## Results for the maximum gap near the Fermi level and distance to the site's neighbours of point defects in crystals that contain selenium

Calculations with r2SCAN+D3(BJ)-ATM in the unnamed plane-wave code gave the maximum gap near the Fermi level and distance to the site's neighbours for 11 point defects in crystals that contain selenium, which are tabulated below.

| crystal | crystal structure | defect | max. gap near the Fermi level (eV) | mean distance to neighbours (Å) |
|---|---|---|---|---|
| Li2CdGeSe4 | I-42m | Zn-doped, cell of 40 atoms | 1.901 | 2.48 |
| Mg3Cd3Se5S | P3m1 | Cl-doped, cell of 48 atoms | 1.683 | 2.74 |
| Mo3Se2S4 | – | As-doped, sheet, cell of 27 atoms | 1.547 | 2.53 |
| Cd3SeS2 | Cm | Te-doped, cell of 36 atoms | 1.279 | 2.77 |
| Cd6Se5S | R3 | 4.17% Ag | 1.064 | 2.60 |
| MoSe2 | R3m | As-doped, −0.75% biaxial strain in the (0001) plane, cell of 36 atoms | 0.991 | 2.52 |
| In5AgSe4S4 | P-42m | Zr-doped, cell of 28 atoms | 0.685 | 2.50 |
| Ag2HgSiTe2Se2 | C2 | Li-doped, cell of 32 atoms | 0.524 | 2.66 |
| Ga2TeSe | R3m | 25% As, −0.5% biaxial strain in the (0001) plane | 0.523 | 2.44 |
| Sb2TeSe2 | R3m | As-doped, cell of 35 atoms | 0.518 | 2.91 |
| GaCuSe2 | I-42d | Tl-doped, cell of 32 atoms | 0.353 | 2.65 |

No clear relation between the maximum gap near the Fermi level and the distance to the site's neighbours was found in this table. The extremes of the distance to the site's neighbours were 2.91 Å for As-doped Sb2TeSe2 and 2.44 Å for Ga2TeSe with 25% As.